### Crystals of three elements: volumes per atom

Listed below are 12 crystals of three elements together with their volumes per atom. The values come from PBEsol calculations performed in the unnamed code. The mean atomic mass is not a calculated result but follows directly from the chemical formula.

```
crystal   structure  volume per atom (Å³)  mean atomic mass (u)
InTlTe5          C2                33.430                   137
Mg4Te3S          Cm                30.262                    64
Al6Cu5Ag       Pmmm                13.612                    49
AlCuPt2        P3m1                14.002                   120
V2FeW       Heusler                12.773                    85
TiTa2Mo3     P4/mmm                16.007                   116
MgAl3B8        Fmmm                 8.596                    16
Zr2HfO6       P-3m1                10.778                    51
BaAgO2       P4/mmm                16.277                    69
YAuS2          R-3m                25.982                    87
AlGa2Co2      P-3m1                13.239                    57
Mg2Ni3O8     P6_3mc                 9.726                    27
```

The volumes per atom range from 8.596 Å³ for MgAl3B8 to 33.430 Å³ for InTlTe5. In general, the mean atomic mass rises with the volume per atom, though not in every case. The trend does not hold for Mg4Te3S and AlCuPt2. Although the volume per atom of Mg4Te3S is larger (30.262 Å³ compared with 14.002 Å³), its mean atomic mass of 64 u is lower than the 120 u of AlCuPt2.